### Calculated transverse speed of sound and lattice parameter a of crystals of space group I-4 that contain tellurium

The table below lists the transverse speed of sound and lattice parameter a of 18 crystals of space group I-4 that contain tellurium, as calculated with PBEsol in GPAW. The calculations say nothing about whether each of these crystals can be made, and a number of them exist only on paper.

```
crystal     transverse speed of sound (km/s)  a (Å)
Ba2WTeO8                               2.051  5.645
HfSnTe4                                1.021  6.089
LiGa2CuTe4                             1.854  6.096
AlGaCdTe4                              1.789  6.100
GaInCdTe4                              1.687  6.111
Al2CuAgTe4                             1.986  6.122
Al2HgTe4                               1.745  6.122
AlGaAg2Te4                             1.778  6.268
GaCuHg2Te4                             1.633  6.271
GaInAg2Te4                             1.650  6.336
AlInAg2Te4                             1.675  6.344
Li2GaInTe4                             1.532  6.378
Li2AlInTe4                             1.581  6.391
LiIn2AgTe4                             1.498  6.416
LiZnPTe4                               1.285  6.506
NaLiGa2Te4                             1.316  6.756
CaIn2Te4                               1.110  7.293
InTlTe5                                1.445  7.964
```

Of the crystals in the table, Ba2WTeO8 has the highest transverse speed of sound, at 2.051 km/s, and HfSnTe4 the lowest transverse speed of sound, at 1.021 km/s. Across the table, crystals with a larger lattice parameter a mostly have a lower transverse speed of sound, although the link is not strict. The tendency does not hold for AlInAg2Te4 and HfSnTe4. Here the crystal with the larger lattice parameter a is AlInAg2Te4 (6.344 Å against 6.089 Å), but the transverse speed of sound of AlInAg2Te4 (1.675 km/s) is higher than that of HfSnTe4 (1.021 km/s). A mean transverse speed of sound of 1.824 km/s is found for the 3 crystals that contain copper, and one of 1.544 km/s for the remaining crystals. Although the lattice parameter a of HfSnTe4 (6.089 Å) is close to that of AlGaCdTe4 (6.100 Å), their transverse speed of sound differs clearly, at 1.021 km/s against 1.789 km/s.